**The volume per atom and density of crystals of space group Cm that contain tin**

The 12 crystals of space group Cm that contain tin in the table below are compared by their volume per atom and density, which were computed with MACE 0.3.16 at the MACE-MPA-0 level.

```
crystal	volume per atom (Å³)	density (g/cm³)
GeSnPb3	37.0	7.3
Sn5Sb	28.5	7.0
Ge3Sn5	30.4	5.5
Ge2SnSe3	25.2	5.5
Ge3Sn	26.1	5.3
Zn2SnTe2Se	31.4	5.1
SiGe4Sn3	27.4	5.1
Sn4Se5S3	26.4	5.1
Sn4TeSe2S5	26.3	4.8
Si5GeSnC3	14.7	4.2
Si5Sn2C	20.2	4.0
Si4SnC3	14.3	3.9
```

The density ranges from 3.9 g/cm³ for Si4SnC3, which has the lowest density, up to 7.3 g/cm³ for GeSnPb3, which has the highest density. In most cases, the crystals with a larger volume per atom are also the ones whose density is higher, so the two properties tend to rise together. When Zn2SnTe2Se and Ge2SnSe3 are compared, the tendency is reversed: Zn2SnTe2Se has the larger volume per atom, 31.4 Å³ against 25.2 Å³, yet its density is lower, 5.1 g/cm³ against 5.5 g/cm³. The same kind of deviation also appears for SiGe4Sn3 and Ge3Sn. Although SiGe4Sn3 has the larger volume per atom, with 27.4 Å³ compared to 26.1 Å³ for Ge3Sn, its density is lower, at 5.1 g/cm³ against 5.3 g/cm³. Density can be calculated by dividing the mean atomic mass by the volume per atom. If the mass is given in u and the volume in Å³, a factor of 1.6605 converts the quotient to g/cm³. If the table is split into the 3 crystals that contain carbon and the others, the mean density is 4.0 g/cm³ for the first group and 5.6 g/cm³ for the second.